**Band gaps across crystals of space group P6_3mc**

This table covers 8 crystals of space group P6_3mc. It shows band gaps. These were computed with WC, using Quantum ESPRESSO. The structures used here come from an earlier relaxation with PBEsol. Note on the mass column: it is taken from the formula, not from the calculations.

```
crystal  band gap (eV)  mean atomic mass (u)
CdS              0.972                  72.2
KMgSb            0.579                  61.7
MgS              3.293                  28.2
ZnS              2.051                  48.7
KCdSb            0.000                  91.1
KBeSb            0.599                  56.6
HgS              0.000                 116.3
KZnSb            0.282                  75.4
```

- Sort the crystals by mean atomic mass. The band gap then mostly falls along the list. So a higher mean atomic mass tends to go with a smaller band gap.
- CdS and KMgSb are one exception. The mean atomic mass of CdS is higher (72.2 u against 61.7 u). But its band gap is larger (0.972 eV against 0.579 eV).
- In the series ZnS 2.051 eV, CdS 0.972 eV, HgS 0.000 eV, one element moves down its group. The band gap falls steadily.

Band gaps calculated with WC are usually smaller than measured ones.